# Lanthanum-doped crystals that contain aluminium: distance to the site's neighbours, substitution energy and change in volume per atom

We calculated the distance to the site's neighbours, substitution energy and change in volume per atom of 6 lanthanum-doped crystals that contain aluminium. The method was PBEsol, and the program was VASP.

<table>
<tr><th>crystal</th><th>crystal structure</th><th>defect</th><th>mean distance to neighbours (Å)</th><th>substitution energy (eV)</th><th>change in volume (%)</th></tr>
<tr><td>SrAl4</td><td>I4/mmm</td><td>La-doped, cell of 25 atoms</td><td>3.4489</td><td>-0.5</td><td>-0.99</td></tr>
<tr><td>BaSrAlGa3</td><td>P3m1</td><td>La-doped, cell of 24 atoms</td><td>3.3813</td><td>-0.4</td><td>-1.26</td></tr>
<tr><td>YAlO3</td><td>Imma</td><td>La-doped, cell of 40 atoms</td><td>2.4180</td><td>0.2</td><td>0.99</td></tr>
<tr><td>Lu2Al8Co</td><td>P4/mmm</td><td>La-doped, cell of 33 atoms</td><td>2.9983</td><td>0.7</td><td>1.61</td></tr>
<tr><td>Sr3AlO4F</td><td>I4/mcm</td><td>La-doped, cell of 36 atoms</td><td>2.7833</td><td>1.7</td><td>0.86</td></tr>
<tr><td>Ti3AlC</td><td>Pm-3m</td><td>La-doped, cell of 40 atoms</td><td>2.3312</td><td>3.4</td><td>3.07</td></tr>
</table>

Crystals with a higher substitution energy tend to have a smaller distance to the site's neighbours. The trend is not strict. An example against the trend is La-doped Lu2Al8Co. Its substitution energy of 0.7 eV exceeds the 0.2 eV of La-doped YAlO3. Its distance to the site's neighbours of 2.9983 Å is nonetheless larger than that of La-doped YAlO3, which is 2.4180 Å. Of all crystals listed, La-doped SrAl4 has the largest distance to the site's neighbours (3.4489 Å). La-doped Ti3AlC has the smallest distance to the site's neighbours (2.3312 Å). Splitting the table helps here. The 3 crystals that contain strontium average 3.2045 Å in distance to the site's neighbours, and the rest average 2.5825 Å.

Only neutral defects are included. Their energies assume that atoms are exchanged with the pure elements.